For 14 crystals of space group I4mm, the table gives minimum optical phonon frequency, elastic constant C12 and elastic constant C13. The values come from MACE-MPA-0+D3(BJ) calculations run in MACE.

| crystal | min. optical phonon at Γ (cm⁻¹) | C12 (GPa) | C13 (GPa) |
|---|---|---|---|
| Sc3AlGaN5 | 60.6 | 79.78 | 139.1 |
| ScBiTeO2 | 66.6 | 79.20 | 57.6 |
| ScBiSeO2 | 64.8 | 56.27 | 30.9 |
| Ba2Ca2BiAsS | 37.2 | 14.98 | 10.2 |
| MgSn7O8 | 27.7 | 81.63 | 36.5 |
| ScBiSO2 | 74.7 | 69.57 | 40.8 |
| Sr3HfGeO7 | 68.4 | 60.66 | 83.8 |
| BaLaGaO4 | 68.6 | 88.28 | 98.2 |
| MgSn3O4 | 79.3 | 15.06 | 22.5 |
| Na2InAgO2 | 42.3 | 11.85 | 29.3 |
| Ba2Ca2BiPS | 12.2 | 14.87 | 11.0 |
| ZnSn7O8 | 24.0 | 82.01 | 35.7 |
| Y2Sc4InN7 | 86.2 | 79.51 | 99.1 |
| Sr3HfSnO7 | 52.2 | 56.17 | 79.2 |

Elastic constant C12 ranges from 11.85 GPa for Na2InAgO2 up to 88.28 GPa for BaLaGaO4. On the whole, elastic constant C13 follows elastic constant C12: where the elastic constant C12 is higher, the elastic constant C13 tends to be higher. The trend does not hold for ZnSn7O8 and Sr3HfGeO7. Although the elastic constant C12 of ZnSn7O8 is higher (82.01 GPa versus 60.66 GPa), its elastic constant C13 is lower (35.7 GPa versus 83.8 GPa). ScBiSO2 69.57 GPa, ScBiSeO2 56.27 GPa, ScBiTeO2 79.20 GPa: one element steps down its group, yet the elastic constant C12 does not move steadily either way.